# Calculated defect formation energy and density of states near the Fermi level for point defects in crystals that contain titanium

The following table gives calculated values of defect formation energy and density of states near the Fermi level for 8 point defects in crystals that contain titanium. All calculations used PBEsol and were run in SIESTA.

```
crystal     crystal structure                                              defect  defect formation energy (eV)  DOS within 0.4 eV of the Fermi level (states/eV per atom)
Ti3NbAl2C2               P3m1          Ti vacancy (site 2 of 3), cell of 31 atoms                           6.1                                                        0.5
TiWO4                    Pnc2  O vacancy (next to 1 Ti and 2 W), cell of 23 atoms                           5.4                                                        0.5
SrTiSi2                Pmc2_1                        Sr vacancy, cell of 31 atoms                           2.6                                                        0.8
TiTaWN3                   P-6                  W-on-Ta antisite, cell of 36 atoms                           1.6                                                        0.2
TiAlCu6                  Pmm2          Cu vacancy (site 1 of 4), cell of 31 atoms                           1.4                                                        0.5
HfTiSi4                  F222  Ti-on-Si antisite (10-fold site), cell of 36 atoms                           1.1                                                        0.4
ZrTiSi4                  P2/c                 Zr-on-Ti antisite, cell of 36 atoms                           0.0                                                        0.4
Ti3Se4                 P6_3/m                        Ti vacancy, cell of 27 atoms                          -0.3                                                        0.6
```

The highest density of states near the Fermi level in the table belongs to the Sr vacancy in SrTiSi2, with 0.8 states/eV per atom. The lowest belongs to the W-on-Ta antisite in TiTaWN3, with 0.2 states/eV per atom. Plotting the defect formation energy against the density of states near the Fermi level for these entries gives no recognizable trend. The defect energies are for neutral defects, with atoms exchanged with the pure elements.